Each row is one of 6 crystals of space group Fm-3m, with its calculated maximum zone-centre phonon frequency without LO shift, band gap and density. The method was PBE, and the program was CP2K 2026.2.

```
crystal,"max. phonon at Γ, no LO shift (cm⁻¹)",band gap (eV),density (g/cm³)
LiRePb2O6,794.2,1.4,9.035
Ba2TiTaO6,693.7,0.0,7.296
KLaSn2O6,760.0,0.6,6.078
Sr2VGaO6,767.6,1.4,5.470
Sr6BiAsN2,383.0,0.3,4.946
Li3Bi,317.3,0.2,4.890
```

Band gap and maximum zone-centre phonon frequency without LO shift go together, as a rule. A larger band gap mostly comes with a higher maximum zone-centre phonon frequency without LO shift. Compare Sr6BiAsN2 with Ba2TiTaO6. The band gap is 0.3 eV for Sr6BiAsN2 and 0.0 eV for Ba2TiTaO6. The maximum zone-centre phonon frequency without LO shift is 383.0 cm⁻¹ and 693.7 cm⁻¹. So Sr6BiAsN2 has the larger band gap and yet the lower maximum zone-centre phonon frequency without LO shift.